**Fermi velocity and density of states near the Fermi level for a set of crystals that contain oxygen**

Calculations with FLEUR MaX-R8.1 at the LDA level furnish the Fermi velocity and density of states near the Fermi level of the 12 crystals that contain oxygen collected in the following table. All structures had been relaxed beforehand at the PBE level. The mean atomic mass requires no calculation, being determined by the composition.

\begin{tabular}{lrrrr}
\hline
crystal & structure & mean atomic mass (u) & mean Fermi velocity (×10⁵ m/s) & DOS within 0.2 eV of the Fermi level (states/eV per atom) \\
\hline
MnO & rock salt & 35.5 & 3.984 & 0.57 \\
CoPtO2 & R-3m & 71.5 & 5.612 & 0.20 \\
AgAuO & half-Heusler & 106.9 & 1.413 & 1.04 \\
Hf2CO & R-3m & 96.2 & 6.825 & 0.26 \\
EuCuO2 & R-3m & 61.9 & 0.952 & 1.23 \\
ZnCuO2 & P-6m2 & 40.2 & 2.929 & 0.52 \\
LiTiO2 & P4/mmm & 21.7 & 5.405 & 0.29 \\
CdCoO2 & P4/mmm & 50.8 & 0.967 & 1.25 \\
InCuO2 & P4mm & 52.6 & 4.891 & 0.37 \\
ZnSnO2 & P-6m2 & 54.0 & 5.171 & 0.20 \\
CuO & rock salt & 39.8 & 4.613 & 0.75 \\
Ti2CO & R-3m & 30.9 & 4.482 & 0.44 \\
\hline
\end{tabular}

The density of states near the Fermi level and the Fermi velocity broadly move in opposite directions: where the one is higher, the other is usually lower. The tendency does not hold for CuO and ZnCuO2. Although the density of states near the Fermi level of CuO is higher (0.75 states/eV per atom as against 0.52 states/eV per atom), its Fermi velocity of 4.613 ×10⁵ m/s is higher than the 2.929 ×10⁵ m/s of ZnCuO2. The Fermi velocity ranges from 0.952 ×10⁵ m/s for EuCuO2 to 6.825 ×10⁵ m/s for Hf2CO.